## Maximum zone-centre phonon frequency without LO shift, volume per atom and density across a set of crystals of two elements

VASP 6.6.1 was used with SCAN to calculate maximum zone-centre phonon frequency without LO shift, volume per atom and density. The calculations cover 9 crystals of two elements. The table below gives the results. The mean atomic mass is fixed by the composition. The calculations play no part in it.

| crystal | max. phonon at Γ, no LO shift (cm⁻¹) | volume per atom (Å³) | mean atomic mass (u) | density (g/cm³) |
|---|---|---|---|---|
| CdS (zinc blende) | 219.5 | 25.147 | 72.23 | 4.77 |
| GeSn (wurtzite) | 237.0 | 28.775 | 95.67 | 5.52 |
| ZnTe (zinc blende) | 182.8 | 28.168 | 96.49 | 5.69 |
| AgBr (rock salt) | 74.9 | 23.905 | 93.89 | 6.52 |
| NiSi (CsCl type) | 174.0 | 10.845 | 43.39 | 6.64 |
| ZnO (rock salt) | 237.3 | 9.714 | 40.69 | 6.96 |
| AlRu (CsCl type) | 338.0 | 13.016 | 64.03 | 8.17 |
| HfC (zinc blende) | 569.0 | 15.570 | 95.25 | 10.16 |
| HfC (rock salt) | 420.9 | 12.281 | 95.25 | 12.88 |

Crystals with a higher density mostly have a higher maximum zone-centre phonon frequency without LO shift as well. AgBr and CdS are an example of an exception. Although the density of AgBr is higher, at 6.52 g/cm³ against 4.77 g/cm³, its maximum zone-centre phonon frequency without LO shift is lower, at 74.9 cm⁻¹ against 219.5 cm⁻¹. A further exception concerns NiSi and GeSn. Of the two, NiSi has the higher density: 6.64 g/cm³ compared with 5.52 g/cm³. Yet the maximum zone-centre phonon frequency without LO shift of NiSi is lower than that of GeSn: 174.0 cm⁻¹ compared with 237.0 cm⁻¹.